# Gap between filled and empty levels and maximum shift of a host atom in a set of point defects in crystals that contain selenium

Using VASP with r2SCAN, we calculated the gap between filled and empty levels and maximum shift of a host atom for 11 point defects in crystals that contain selenium. The table shows what came out.

```
crystal      crystal structure                                             defect  gap between filled and empty levels (eV)  max. shift of a host atom (Å)
VCu3Se4                  P-43m                       Cu vacancy, cell of 31 atoms                                      0.00                            0.1
ZnCr2Se4                spinel                       Cr vacancy, cell of 27 atoms                                      0.00                            0.1
SnSeS                       C2                  Sn interstitial, cell of 25 atoms                                      0.00                            0.2
Cu3PSe4                 Pmn2_1                        P vacancy, cell of 31 atoms                                      0.00                            0.2
Cd4Hg2Se3S3                 Cm         Cd vacancy (site 4 of 4), cell of 23 atoms                                      0.00                            0.2
Mg2BeSeS2                 P3m1                Mg-on-Be antisite, cell of 24 atoms                                      3.10                            0.2
Zn3SeS2                   P3m1                  Zn interstitial, cell of 37 atoms                                      1.03                            0.3
Pb3TeSe2                  Immm  Se-on-Pb antisite (site 1 of 2), cell of 30 atoms                                      0.47                            0.3
GeAsSe                       –  Ge vacancy (site 1 of 2), sheet, cell of 23 atoms                                      0.87                            0.9
Mg2SeS                      Cm         Mg vacancy (site 6 of 6), cell of 35 atoms                                      1.71                            1.2
Mg3Cd3Te5Se               P3m1                  Se interstitial, cell of 37 atoms                                      1.62                            1.3
```

Crystals with a larger gap between filled and empty levels mostly have a larger maximum shift of a host atom as well. Not every pair fits. The Mg-on-Be antisite in Mg2BeSeS2 has a gap between filled and empty levels of 3.10 eV and the Ge vacancy in GeAsSe one of 0.87 eV, so the gap between filled and empty levels of the Mg-on-Be antisite in Mg2BeSeS2 is larger, but the maximum shift of a host atom of the Mg-on-Be antisite in Mg2BeSeS2 is smaller: 0.2 Å, compared with 0.9 Å for the Ge vacancy in GeAsSe.